Computed longitudinal speed of sound, Debye temperature and volume per atom for crystals that contain cadmium

The following table gives longitudinal speed of sound, Debye temperature and volume per atom for 10 crystals that contain cadmium. The values were obtained from Stillinger-Weber calculations performed with LAMMPS 22 Jul 2025.

```json
[
  {"crystal": "Cd3Hg3Te5Se (P3m1)", "longitudinal speed of sound (km/s)": 3.125, "elastic Debye temperature (K)": 167.79, "volume per atom (Å³)": 32.8},
  {"crystal": "ZnCd3Te3Se (R3m)", "longitudinal speed of sound (km/s)": 3.652, "elastic Debye temperature (K)": 206.91, "volume per atom (Å³)": 30.9},
  {"crystal": "CdHgTeS (P3m1)", "longitudinal speed of sound (km/s)": 3.416, "elastic Debye temperature (K)": 189.82, "volume per atom (Å³)": 29.0},
  {"crystal": "Zn4Cd4Te5S3 (P3m1)", "longitudinal speed of sound (km/s)": 4.101, "elastic Debye temperature (K)": 233.72, "volume per atom (Å³)": 27.3},
  {"crystal": "Zn3CdTe2Se2 (Fmm2)", "longitudinal speed of sound (km/s)": 4.285, "elastic Debye temperature (K)": 252.07, "volume per atom (Å³)": 26.8},
  {"crystal": "Zn3CdTe2SeS (P3m1)", "longitudinal speed of sound (km/s)": 4.605, "elastic Debye temperature (K)": 268.18, "volume per atom (Å³)": 25.9},
  {"crystal": "Zn4Cd6Te3SeS6 (P1)", "longitudinal speed of sound (km/s)": 4.566, "elastic Debye temperature (K)": 278.60, "volume per atom (Å³)": 25.4},
  {"crystal": "Zn4CdTeSe4 (Imm2)", "longitudinal speed of sound (km/s)": 4.331, "elastic Debye temperature (K)": 258.39, "volume per atom (Å³)": 24.8},
  {"crystal": "Zn2Cd4Se3S3 (P3m1)", "longitudinal speed of sound (km/s)": 4.636, "elastic Debye temperature (K)": 299.17, "volume per atom (Å³)": 24.5},
  {"crystal": "Zn2Cd2SeS3 (Cm)", "longitudinal speed of sound (km/s)": 4.964, "elastic Debye temperature (K)": 321.90, "volume per atom (Å³)": 22.9}
]
```

A larger volume per atom is, for the most part, accompanied by a lower Debye temperature. The tendency does not hold for ZnCd3Te3Se and CdHgTeS. Although ZnCd3Te3Se has a larger volume per atom (30.9 Å³, against 29.0 Å³ for CdHgTeS), its Debye temperature of 206.91 K is higher than the 189.82 K of CdHgTeS. In terms of volume per atom, Cd3Hg3Te5Se (32.8 Å³) and Zn2Cd2SeS3 (22.9 Å³) mark the two ends of the range. Separating the table into the 6 crystals that contain sulfur and the rest gives mean values of volume per atom of 25.8 Å³ and 28.8 Å³, respectively.